For 11 crystals of space group P-3m1, the product of resistivity and mean free path and electron mean free path at 300 K were calculated in the unnamed plane-wave code at the r2SCAN level and are listed below.

```
crystal   resistivity × mean free path (×10⁻¹⁶ Ω m²)  electron mean free path at 300 K (nm)
AlCo2Ge2                                        15.3                                  12.33
La3Sb2S                                         32.4                                   7.01
Zr2TiN3                                          8.4                                   3.87
Al3NiRu2                                        14.4                                  41.94
Zr3C2N                                          16.3                                  13.95
Hf2TiC3                                         26.0                                  20.82
TiPdTe4                                         37.7                                   6.46
CoAuSn2                                         10.3                                   9.64
Al2Ni                                            9.8                                  16.43
Lu3Sb2S                                         27.8                                   7.26
Ru3Si2                                           6.3                                   2.44
```

There is no evident trend linking product of resistivity and mean free path to electron mean free path at 300 K in the data below.